Calculated densities of 16 crystals that contain lithium are given below. Method: HSE06. Program: the unnamed code. Mean atomic masses are taken from the formulas, not from the calculations. Some of these crystals exist only on paper. The calculations do not show whether each can be made.

| crystal | mean atomic mass (u) | density (g/cm³) |
|---|---|---|
| LiCo2Ge (Heusler) | 49.4 | 7.8 |
| LiTaSe3 (R3c) | 85.0 | 6.4 |
| LiInSn (half-Heusler) | 80.2 | 5.9 |
| BaSrLi2Bi2 (P-3m1) | 109.5 | 5.8 |
| Li2In4Bi2Se3S (C2) | 96.7 | 5.5 |
| LiIn2BiSeS (Imm2) | 92.8 | 5.4 |
| LiNbSe3 (R3c) | 67.4 | 5.0 |
| Sr2LiPt (Cm) | 94.3 | 4.7 |
| Li2Al2Te3Se (C2) | 66.2 | 3.9 |
| Li2Ga2Se3S (C2) | 52.8 | 3.9 |
| LiInS2 (I-42d) | 46.5 | 3.4 |
| LiGaS2 (I-42d) | 35.2 | 2.9 |
| K7LiO4 (P-43m) | 28.7 | 2.3 |
| KLi7O4 (P-43m) | 12.6 | 2.1 |
| Li2SeC2SN2 (P1) | 22.1 | 1.7 |
| Li3N (ReO3 type) | 8.7 | 1.0 |

Density ranges from 1.0 g/cm³ for Li3N to 7.8 g/cm³ for LiCo2Ge. As a tendency, mean atomic mass is higher in crystals whose density is higher. One exception: LiCo2Ge, with density 7.8 g/cm³, has a mean atomic mass of 49.4 u, while Sr2LiPt, with density 4.7 g/cm³, has 94.3 u. So LiCo2Ge has the higher density but its mean atomic mass is lower. Sr2LiPt is less dense than LiCo2Ge although its atoms are heavier. Its volume per atom is 33.22 Å³, against 10.48 Å³ for LiCo2Ge. Since density is mean atomic mass divided by volume per atom, this accounts for the difference.